### How crystals of space group I4/mmm compare in minimum direct gaps

Calculations with HSE06@PBE in GPAW supply the minimum direct gaps of 6 crystals of space group I4/mmm, which the following table sets side by side. All calculations start from crystal structures that r2SCAN+D3(BJ) has already relaxed. The mean atomic mass is simple arithmetic on the formula, not an output of the calculations.

<table>
<tr><th>crystal</th><th>mean atomic mass (u)</th><th>minimum direct gap (eV)</th></tr>
<tr><td>HgI</td><td>163.7</td><td>2.6</td></tr>
<tr><td>HgBr</td><td>140.2</td><td>3.4</td></tr>
<tr><td>HgF</td><td>109.8</td><td>3.4</td></tr>
<tr><td>HgCl</td><td>118.0</td><td>3.8</td></tr>
<tr><td>PbF4</td><td>56.6</td><td>4.3</td></tr>
<tr><td>LiF</td><td>13.0</td><td>9.8</td></tr>
</table>

Where the minimum direct gap is larger, the mean atomic mass tends to be lower. Compare HgCl with HgF. The minimum direct gap is larger for HgCl, 3.8 eV against 3.4 eV, and still the mean atomic mass of HgCl is higher: 118.0 u against 109.8 u.

Moving one element down its group does not shift the minimum direct gap in a single direction: HgF 3.4 eV, HgCl 3.8 eV, HgBr 3.4 eV, HgI 2.6 eV. No crystal here has a minimum direct gap above that of LiF, 9.8 eV, and none falls below that of HgI, 2.6 eV. The mean minimum direct gap reaches 5.8 eV in the 3 crystals that contain fluorine and 3.3 eV in the remaining crystals.